### Crystals that contain tantalum compared by c-axis phonon-limited resistivities at 300 K

We calculated the c-axis phonon-limited resistivities at 300 K of 7 crystals that contain tantalum with PBEsol, using ABINIT 10.8.3, and list them in the table. The mean atomic mass listed here follows from the formula and is not an outcome of the calculations.

<table>
<tr><th>crystal</th><th>structure</th><th>mean atomic mass (u)</th><th>c-axis phonon-limited resistivity at 300 K (μΩ cm)</th></tr>
<tr><td>TaNbSi</td><td>P3m1</td><td>100.65</td><td>29.52</td></tr>
<tr><td>HfTaC2</td><td>P4/mmm</td><td>95.87</td><td>12.73</td></tr>
<tr><td>Ta2C</td><td>CdI2 type</td><td>124.64</td><td>12.71</td></tr>
<tr><td>ZrTaC2</td><td>P-6m2</td><td>74.05</td><td>29.30</td></tr>
<tr><td>ZrTaC2</td><td>P4/mmm</td><td>74.05</td><td>14.80</td></tr>
<tr><td>Ta2Si</td><td>I4/mcm</td><td>129.99</td><td>29.27</td></tr>
<tr><td>HfTaN2</td><td>P-6m2</td><td>96.86</td><td>13.61</td></tr>
</table>

The highest c-axis phonon-limited resistivity at 300 K belongs to TaNbSi (29.52 μΩ cm) and the lowest to Ta2C (12.71 μΩ cm). Sorting the crystals by mean atomic mass leaves their c-axis phonon-limited resistivity at 300 K without any recognisable pattern.